## Calculated density and volume per atom of crystals with the rock-salt structure

For 9 crystals with the rock-salt structure, the density and volume per atom given below were calculated with BLYP+D4 using VASP. Unlike the other columns, the mean atomic mass derives from the formula rather than from the calculations.

| crystal | density (g/cm³) | mean atomic mass (u) | volume per atom (Å³) |
|---|---|---|---|
| PbTe | 7.5 | 167 | 37.1 |
| PbSe | 7.5 | 143 | 31.7 |
| PbS | 6.9 | 120 | 28.8 |
| NaCl | 2.2 | 29 | 22.4 |
| LiCl | 2.1 | 21 | 16.6 |
| MnS | 4.7 | 43 | 15.3 |
| MnO | 5.6 | 35 | 10.6 |
| WC | 15.4 | 98 | 10.5 |
| AlN | 4.2 | 20 | 8.1 |

In most pairs of crystals, the one whose mean atomic mass is higher also has the higher density. One departure from the trend concerns PbTe and WC. The mean atomic mass is 167 u for PbTe and 98 u for WC, while the density is 7.5 g/cm³ and 15.4 g/cm³ respectively, so the density of PbTe is lower.

The volume per atom of PbTe is 37.1 Å³, against 10.5 Å³ for WC. This larger volume explains why PbTe is the less dense crystal even though its atoms are heavier on average. Of all entries, the highest density belongs to WC (15.4 g/cm³) and the lowest density to LiCl (2.1 g/cm³).